Computed extinction coefficient at 589 nm and refractive index at 589 nm for a set of crystals of four elements

We report the extinction coefficient at 589 nm and refractive index at 589 nm of 8 crystals of four elements, calculated at the r2SCAN level with VASP. The geometries used here were obtained from earlier relaxations with PBEsol. Unlike the other columns, the mean atomic mass is determined by the formula and not by calculation.

| crystal | structure | extinction coefficient at 589 nm | mean atomic mass (u) | refractive index at 589 nm |
|---|---|---|---|---|
| Cu2HgSnS4 | I-4 | 0.9 | 71.83 | 2.85 |
| Cu2HgSnSe4 | I-4 | 1.2 | 95.28 | 3.04 |
| K3NaH4S4 | P1 | 0.0 | 22.71 | 1.63 |
| KNa3H4S4 | P1 | 0.0 | 20.03 | 1.68 |
| LaLu4Y3O12 | Pm | 0.0 | 64.87 | 2.10 |
| LaLu2YO6 | Pmn2_1 | 0.0 | 67.38 | 2.11 |
| ZrZnAg2Se4 | I-42m | 0.2 | 86.03 | 3.45 |
| ZrZnCu2Se4 | I-42m | 0.8 | 74.95 | 4.05 |

A higher mean atomic mass is, for the most part, accompanied by a higher extinction coefficient at 589 nm. One exception is ZrZnAg2Se4 relative to Cu2HgSnS4. The mean atomic mass is 86.03 u for ZrZnAg2Se4 and 71.83 u for Cu2HgSnS4, but the extinction coefficient at 589 nm of ZrZnAg2Se4, 0.2, is lower than the 0.9 of Cu2HgSnS4. A mean extinction coefficient at 589 nm of 1.0 is obtained for the 3 crystals that contain copper, as opposed to 0.0 for the rest of the set. Whether all of these crystals can actually be prepared is not addressed by calculations of this type, and several exist only in theory.